For 15 crystals that contain iodine, the bulk modulus, shear modulus and mean nearest-neighbour distance were calculated with SevenNet-0 using SevenNet, and the results are gathered in the following table.

| crystal | structure | bulk modulus (GPa) | shear modulus (GPa) | mean nearest-neighbour distance (Å) |
|---|---|---|---|---|
| CsRb3I2Br2 | I4/mmm | 11.46 | 2.8 | 3.627 |
| CsTlI3 | cubic perovskite | 11.05 | 2.6 | 3.397 |
| Cs2LiLaI6 | Fm-3m | 12.90 | 5.2 | 3.276 |
| NaLi3I4 | Pm-3m | 16.60 | 8.3 | 3.081 |
| Na6I5Cl | C2/m | 15.22 | 7.3 | 3.077 |
| Na3I2Cl | C2/c | 16.47 | 8.4 | 3.017 |
| Sr2I2O | Cmmm | 28.81 | 10.9 | 2.910 |
| Na3ICl2 | C2/c | 18.09 | 10.1 | 2.880 |
| CsRbPdIBr5 | Imm2 | 9.39 | 2.5 | 2.833 |
| Na6IBrO2 | P4/mmm | 35.81 | 22.2 | 2.517 |
| Bi4SbIO4 | C2/m | 32.85 | 18.5 | 2.507 |
| LiCuAgTeS3I | P1 | 26.90 | 6.2 | 2.430 |
| Na2Li2I2O | I4/mmm | 21.07 | 9.9 | 2.343 |
| In2Sn2IBrO6 | Fmmm | 90.37 | 37.3 | 2.205 |
| LiI3O8 | P-4 | 18.84 | 8.8 | 1.884 |

As a rough tendency, rather than a strict rule, the bulk modulus is lower for those crystals whose mean nearest-neighbour distance is larger. An exception can be seen in NaLi3I4 compared with CsRbPdIBr5, since NaLi3I4 has a larger mean nearest-neighbour distance (3.081 Å as opposed to 2.833 Å) but a higher bulk modulus (16.60 GPa as opposed to 9.39 GPa). The largest mean nearest-neighbour distance in the table is found for CsRb3I2Br2, namely 3.627 Å, and the smallest for LiI3O8, namely 1.884 Å.